Listed are 10 crystals that contain antimony with their mean nearest-neighbour distance and density of states near the Fermi level, as calculated with PBEsol in GPAW.

| crystal | structure | mean nearest-neighbour distance (Å) | DOS within 0.2 eV of the Fermi level (states/eV per atom) |
|---|---|---|---|
| Na6ZnSb2 | C2/m | 2.9963 | 0.258 |
| Ca2GaSb | Amm2 | 2.9561 | 0.659 |
| InAu4Sb | C2 | 2.8432 | 0.397 |
| In2SbP | R-3m | 2.8039 | 0.468 |
| Al2SbP | P4/mmm | 2.6872 | 0.507 |
| CaMn2Sb2 | P-3m1 | 2.6866 | 1.077 |
| MnIrSb | half-Heusler | 2.6087 | 0.419 |
| GaInSbP | R3m | 2.4875 | 0.136 |
| Cu3SbP | Pmm2 | 2.3754 | 0.345 |
| Ti4AlSbC2 | P-6m2 | 2.3052 | 0.417 |

Of the crystals listed, Na6ZnSb2 has the largest mean nearest-neighbour distance (2.9963 Å) and Ti4AlSbC2 the smallest mean nearest-neighbour distance (2.3052 Å). The density of states near the Fermi level and the mean nearest-neighbour distance show no clear relation in this table.